Calculations with PBEsol in VASP supplied the mean nearest-neighbour distance and density for the 16 crystals that contain titanium listed here. Unlike the other columns, the mean atomic mass was not calculated but derived from each formula.

```
crystal,structure,mean nearest-neighbour distance (Å),mean atomic mass (u),density (g/cm³)
TiTaCo2Ru2,Imm2,2.524,91,11.3
HfTi2Pb3O9,P4mm,2.047,69,8.9
HfTi2NbN4,P2/m,2.144,53,8.7
ZrTiSnPb3O9,Cm,2.067,68,8.4
Ti2Zn5Rh,I4/mmm,2.652,66,7.7
BaSrHfTiO6,F-43m,2.154,55,6.9
Ti3Ru,Cmcm,2.630,61,6.7
Ti2Ni2SiGe,Pmn2_1,2.395,52,6.6
Li2TiTa,Pmm2,2.695,61,6.0
Zr2TiNbSi4,Pmmm,2.624,54,5.6
ZrTiV2Si4,Pm,2.462,44,5.1
TiNbSi4,P2_1/m,2.496,42,4.9
Ca2TiSnO6,R3,2.039,34,4.5
Ti2TeS3,R-3m,2.464,53,4.4
CaTi3O6,P4/mmm,2.057,28,4.2
TiSnS4,I-4,2.288,49,3.2
```

As a rule, though not without exceptions, the mean atomic mass rises with the density. The tendency does not hold everywhere. For HfTi2NbN4, the density is 8.7 g/cm³, above the 6.7 g/cm³ of Ti3Ru, but the mean atomic mass of HfTi2NbN4, 53 u, is lower than that of Ti3Ru, 61 u. Density is the mean atomic mass divided by the volume per atom. For Ti3Ru the volume per atom is 15.121 Å³, while for HfTi2NbN4 it is 10.131 Å³, and this difference more than offsets the heavier atoms of Ti3Ru, making it the less dense crystal. Averaged over the 3 crystals that contain hafnium, the density is 8.2 g/cm³. For the remainder, the average is 6.0 g/cm³.